Values of maximum gap near the Fermi level and maximum atomic spin moment are given for 8 point defects in crystals that contain nickel. They were obtained from r2SCAN calculations run in VASP 6.6.1. The atomic positions and cell shapes come from an earlier relaxation with PBEsol.

```
crystal,crystal structure,defect,max. gap near the Fermi level (eV),max. spin moment of an atom (μB)
Sr2NiMoO6,I4/m,"In-doped, cell of 40 atoms",1.486,1.63
NiCO3,R-3c,"Ni vacancy, cell of 39 atoms",2.027,1.71
NiCN2,Cmcm,"Ni vacancy, cell of 31 atoms",0.694,1.45
Ta2NiO6,P4_2/mnm,"Ga-doped, cell of 36 atoms",1.764,1.53
GeNi2O4,spinel,"Ga-doped, cell of 28 atoms",1.722,1.61
Mg3NiF8,P2/m,"F vacancy (site 3 of 4), cell of 23 atoms",1.304,1.50
NiO,R-3m,"Ni vacancy, cell of 27 atoms",1.556,1.57
Mn3NiF8,P2/m,"Ni-on-Mn antisite (site 2 of 2), cell of 24 atoms",1.815,4.61
```

The table shows a broad positive relation between maximum atomic spin moment and maximum gap near the Fermi level: a larger maximum atomic spin moment usually accompanies a larger maximum gap near the Fermi level. A deviation: In-doped Sr2NiMoO6 has maximum atomic spin moment 1.63 μB and maximum gap near the Fermi level 1.486 eV, while Ga-doped Ta2NiO6 has maximum atomic spin moment 1.53 μB and maximum gap near the Fermi level 1.764 eV. Although the maximum atomic spin moment of In-doped Sr2NiMoO6 is larger, its maximum gap near the Fermi level is smaller. For the 5 members that contain oxygen, the mean maximum atomic spin moment is 1.61 μB. For all other members it is 2.52 μB.